## Crystals of space group P6/mmm: mean nearest-neighbour distance and density

I ran MACE-MPA-0 calculations in MACE on 11 crystals of space group P6/mmm, and the table below collects their mean nearest-neighbour distance and density. The mean atomic mass is not a calculated result. It follows directly from the formula.

```
crystal,mean nearest-neighbour distance (Å),mean atomic mass (u),density (g/cm³)
CaMg2,3.2202,30,1.68
SmRu3Si2,2.5589,85,8.52
YPt5,2.7567,177,15.99
La2O3,2.4565,65,4.73
Hg,3.2624,201,11.08
ScPt5,2.7199,170,15.78
KZn9Co2,2.5354,62,5.69
Sc,3.0360,45,3.09
HfSi2,2.5374,78,7.70
LaPt5,2.7905,186,16.15
HfBe2,2.3842,66,8.26
```

For mean nearest-neighbour distance, the range runs from 2.3842 Å for HfBe2 up to 3.2624 Å for Hg. In this table, the mean atomic mass and the mean nearest-neighbour distance show no clear relation.